## Calculated c-axis product of resistivity and mean free path, bulk modulus and Debye temperature of crystals of space group P3m1

The table below gives the c-axis product of resistivity and mean free path, bulk modulus and Debye temperature of 16 crystals of space group P3m1, calculated with r2SCAN in the unnamed plane-wave code.

```json
[
  {"crystal": "HfMoN", "c-axis product of resistivity and mean free path (×10⁻¹⁶ Ω m²)": 14.3, "bulk modulus (GPa)": 237.18, "elastic Debye temperature (K)": 457.1},
  {"crystal": "TaWGe", "c-axis product of resistivity and mean free path (×10⁻¹⁶ Ω m²)": 11.4, "bulk modulus (GPa)": 179.59, "elastic Debye temperature (K)": 281.7},
  {"crystal": "CuAgRu", "c-axis product of resistivity and mean free path (×10⁻¹⁶ Ω m²)": 12.4, "bulk modulus (GPa)": 178.84, "elastic Debye temperature (K)": 317.4},
  {"crystal": "Al3CoCu", "c-axis product of resistivity and mean free path (×10⁻¹⁶ Ω m²)": 24.7, "bulk modulus (GPa)": 136.13, "elastic Debye temperature (K)": 600.8},
  {"crystal": "AlNiRh", "c-axis product of resistivity and mean free path (×10⁻¹⁶ Ω m²)": 18.3, "bulk modulus (GPa)": 195.56, "elastic Debye temperature (K)": 467.8},
  {"crystal": "TiTaMo", "c-axis product of resistivity and mean free path (×10⁻¹⁶ Ω m²)": 6.3, "bulk modulus (GPa)": 188.46, "elastic Debye temperature (K)": 322.6},
  {"crystal": "TaNbN", "c-axis product of resistivity and mean free path (×10⁻¹⁶ Ω m²)": 8.1, "bulk modulus (GPa)": 269.18, "elastic Debye temperature (K)": 438.6},
  {"crystal": "Hf2NbCN2", "c-axis product of resistivity and mean free path (×10⁻¹⁶ Ω m²)": 15.0, "bulk modulus (GPa)": 272.51, "elastic Debye temperature (K)": 574.1},
  {"crystal": "Zr2TaC2N", "c-axis product of resistivity and mean free path (×10⁻¹⁶ Ω m²)": 16.7, "bulk modulus (GPa)": 264.66, "elastic Debye temperature (K)": 633.8},
  {"crystal": "Cu2RhIr", "c-axis product of resistivity and mean free path (×10⁻¹⁶ Ω m²)": 8.9, "bulk modulus (GPa)": 230.29, "elastic Debye temperature (K)": 385.6},
  {"crystal": "Ta3WC2", "c-axis product of resistivity and mean free path (×10⁻¹⁶ Ω m²)": 14.3, "bulk modulus (GPa)": 285.89, "elastic Debye temperature (K)": 438.6},
  {"crystal": "Al3CuPt", "c-axis product of resistivity and mean free path (×10⁻¹⁶ Ω m²)": 20.4, "bulk modulus (GPa)": 137.50, "elastic Debye temperature (K)": 440.1},
  {"crystal": "Cu2AgRu", "c-axis product of resistivity and mean free path (×10⁻¹⁶ Ω m²)": 13.6, "bulk modulus (GPa)": 173.39, "elastic Debye temperature (K)": 319.9},
  {"crystal": "ZrMoN", "c-axis product of resistivity and mean free path (×10⁻¹⁶ Ω m²)": 14.4, "bulk modulus (GPa)": 221.02, "elastic Debye temperature (K)": 519.8},
  {"crystal": "GaNiCu", "c-axis product of resistivity and mean free path (×10⁻¹⁶ Ω m²)": 8.8, "bulk modulus (GPa)": 147.35, "elastic Debye temperature (K)": 331.8},
  {"crystal": "ZrHf2C2N", "c-axis product of resistivity and mean free path (×10⁻¹⁶ Ω m²)": 25.3, "bulk modulus (GPa)": 250.58, "elastic Debye temperature (K)": 600.9}
]
```

At 25.3 ×10⁻¹⁶ Ω m², the c-axis product of resistivity and mean free path of ZrHf2C2N is the largest in the table. That of TiTaMo, at 6.3 ×10⁻¹⁶ Ω m², is the smallest. There is a general tendency for the Debye temperature to be higher where the c-axis product of resistivity and mean free path is larger.

For Cu2AgRu and TaNbN the tendency is reversed. The c-axis product of resistivity and mean free path is 13.6 ×10⁻¹⁶ Ω m² for Cu2AgRu and 8.1 ×10⁻¹⁶ Ω m² for TaNbN, while the Debye temperature is 319.9 K and 438.6 K, so that the Debye temperature of Cu2AgRu is lower despite its larger c-axis product of resistivity and mean free path. Of the crystals in the table, 3 contain aluminium. Their mean c-axis product of resistivity and mean free path is 21.1 ×10⁻¹⁶ Ω m², while that of the others is 13.0 ×10⁻¹⁶ Ω m².